### Computed values of minimum direct gap and electron affinity for films that contain aluminium

Below are 9 films that contain aluminium with their minimum direct gap and electron affinity. All values are calculated, with PBE+D3(BJ) in CP2K. Before the calculations, the crystal structures had been relaxed with PBEsol.

| crystal | crystal structure | film | minimum direct gap (eV) | electron affinity (eV) |
|---|---|---|---|---|
| GaAlN2(11-20) | P3m1 | 9.4 Å | 2.40 | 3.5 |
| AlN(10-10) | wurtzite | 5.4 Å | 2.67 | 3.2 |
| AlGaO3(11-20) | R3c | 9.8 Å | 2.26 | 4.9 |
| Al2O3(100) | C2/m | 5.7 Å | 4.41 | 2.8 |
| Al2GaInN4(010) | Cm | 4.8 Å | 1.08 | 4.2 |
| Al4InP5(11-20) | R3m | 5.9 Å | 0.49 | 5.2 |
| AlBPN(010) | Cm | 7.7 Å | 0.57 | 4.0 |
| Al3AsP2(11-20) | P3m1 | 3.9 Å | 2.28 | 3.7 |
| AlGa3In2N6(10-10) | P31m | 9.9 Å | 1.25 | 4.2 |

Crystals with a larger minimum direct gap mostly have a smaller electron affinity. I note AlGaO3(11-20) and AlBPN(010) as one departure from the rule. The minimum direct gap of AlGaO3(11-20) (2.26 eV) is larger than that of AlBPN(010) (0.57 eV), and still its electron affinity, 4.9 eV, is larger than 4.0 eV.

The electron affinity ranges from 2.8 eV for Al2O3(100) to 5.2 eV for Al4InP5(11-20). Separating out the 3 crystals that contain indium gives a mean electron affinity of 4.5 eV for them and 3.7 eV for the rest.